What follows is a set of 6 crystals with the Heusler structure that contain gold, with the lattice parameter a, elastic constant C11 and elastic constant C12 of each worked out by calculation with LDA in GPAW 26.7.0.

```
crystal  a (Å)  C11 (GPa)  C12 (GPa)
Al2AuPd   6.16        188     157.77
TiGaAu2   6.34        167     169.23
Zn2AgAu   6.17        156     143.03
Cd2AgAu   6.54        127     125.26
Li2AuPd   5.91        103      88.68
Li2AgAu   6.08         73      68.66
```

The elastic constant C12 spans the range from 68.66 GPa for Li2AgAu to 169.23 GPa for TiGaAu2. The elastic constant C12 and the elastic constant C11 move together for most of these crystals, a higher elastic constant C12 generally coming with a higher elastic constant C11. The comparison of TiGaAu2 with Al2AuPd goes against the trend. With 169.23 GPa to 157.77 GPa, TiGaAu2 has the higher elastic constant C12, but with 167 GPa to 188 GPa, its elastic constant C11 is the lower of the two.